## Mean nearest-neighbour distance, formation energy and density across crystals of space group P3m1 that contain sulfur

The table below lists the mean nearest-neighbour distance, formation energy and density of 10 crystals of space group P3m1 that contain sulfur, calculated with PET-MAD-S 1.6 in UPET.

\begin{tabular}{lrrr}
\hline
crystal & mean nearest-neighbour distance (Å) & formation energy (eV/atom) & density (g/cm³) \\
\hline
Hg4Se3S & 2.6414 & -0.2439 & 7.7 \\
Cd2PbSeS2 & 2.6190 & -0.6625 & 5.4 \\
Hg3SeS2 & 2.5950 & -0.2311 & 7.5 \\
MgHg5Se3S3 & 2.5816 & -0.4567 & 6.9 \\
Cd4SeS3 & 2.5582 & -0.8079 & 5.0 \\
Mg4TeS3 & 2.4873 & -1.4859 & 2.7 \\
Ca2Zn2SeS3 & 2.4424 & -1.4634 & 3.1 \\
Zn4TeS3 & 2.3668 & -0.8533 & 4.6 \\
Zn6CdHgS8 & 2.3655 & -0.8750 & 4.7 \\
Y2Nb2SeSN4 & 2.2142 & -1.6006 & 5.8 \\
\hline
\end{tabular}

Crystals with a larger mean nearest-neighbour distance mostly have a higher formation energy as well. Mg4TeS3 does not fit this tendency. Its mean nearest-neighbour distance is larger than that of Zn4TeS3 (2.4873 Å against 2.3668 Å), yet its formation energy is lower (-1.4859 eV/atom against -0.8533 eV/atom). For the 4 crystals that contain mercury, the mean formation energy is -0.4517 eV/atom, while the other crystals average -1.1456 eV/atom.